## Crystals of four elements: volume per atom and density

We report here the volume per atom and density of 11 crystals of four elements, as calculated at the PBEsol level in VASP.

```
crystal,volume per atom (Å³),density (g/cm³)
TiSeSN2 (I-4m2),14.09,4.4
Cs2CdHgCl6 (Fm-3m),28.84,4.6
HfTi2VO8 (Cm),12.34,5.1
Ga3In2AsN6 (P3m1),13.25,6.2
BaSc2HfO6 (R32),12.94,6.4
Sr2AgPtAs2 (P-6m2),23.70,7.3
La2TiPbO6 (P4/mmm),14.15,7.4
HfTi3Nb2N6 (P3m1),10.06,8.1
HfAuSiP (P4/nmm),16.48,10.9
NiIr5Si3Ge3 (Imm2),14.44,12.7
Ta6ZnBeGa2 (Amm2),15.57,13.9
```

Within this set, the volume per atom does not vary with the density in any systematic way. The relation used throughout is that density is the mean atomic mass divided by the volume per atom, where a mass in u and a volume in Å³ require a factor of 1.6605 to give g/cm³. The largest volume per atom in the table is that of Cs2CdHgCl6 (28.84 Å³), and the smallest is that of HfTi3Nb2N6 (10.06 Å³).